### Crystals of space group Im-3m: band gap, formation energy, effective hole mass and volume per atom

Here we turn to 14 crystals of space group Im-3m, whose band gap, formation energy, effective hole mass and volume per atom were calculated with r2SCAN. All calculations were made in VASP 6.6.1, and the table below sets out the results.

\begin{tabular}{lrrrr}
\hline
crystal & band gap (eV) & formation energy (eV/atom) & hole mass (mₑ) & volume per atom (Å³) \\
\hline
CsRb3Au4 & 0.6 & -0.3232 & 0.19 & 35.764 \\
Cs3KAu4 & 0.6 & -0.3359 & 0.20 & 37.312 \\
Cs3RbAu4 & 0.8 & -0.3511 & 0.20 & 38.130 \\
YBi3Cl12 & 2.5 & -1.4107 & 0.26 & 38.592 \\
Cs4Sn3PbBr12 & 0.9 & -1.4995 & 0.09 & 40.154 \\
Cs4GePb3Br12 & 1.7 & -1.5242 & 0.15 & 39.876 \\
CsRb3Pb4Br12 & 2.0 & -1.5429 & 0.17 & 41.573 \\
Cs4SnPb3Br12 & 1.6 & -1.5633 & 0.15 & 41.288 \\
Cs3RbPb4Br12 & 2.0 & -1.5785 & 0.17 & 41.748 \\
Cs4Cd3PbBr12 & 2.4 & -1.5894 & 0.55 & 35.851 \\
Cs4CaPb3Br12 & 2.8 & -1.7830 & 0.30 & 40.826 \\
LaAl4Bi3O12 & 2.9 & -2.6088 & 1.20 & 10.662 \\
K4MgNi3F12 & 2.4 & -2.8809 & 1.22 & 12.764 \\
LaSc3Al4O12 & 2.1 & -3.3189 & 0.72 & 9.768 \\
\hline
\end{tabular}

The largest effective hole mass in the table belongs to K4MgNi3F12 (1.22 mₑ), the smallest to Cs4Sn3PbBr12 (0.09 mₑ). Crystals with a larger volume per atom tend to have a smaller effective hole mass, though the rule is not without exceptions.

The tendency does not hold for Cs4CaPb3Br12 and CsRb3Au4. Here the crystal with the larger volume per atom, Cs4CaPb3Br12 (40.826 Å³ against 35.764 Å³), has the larger effective hole mass: 0.30 mₑ against 0.19 mₑ. The 10 crystals that contain caesium have a mean effective hole mass of 0.22 mₑ, the others one of 0.85 mₑ.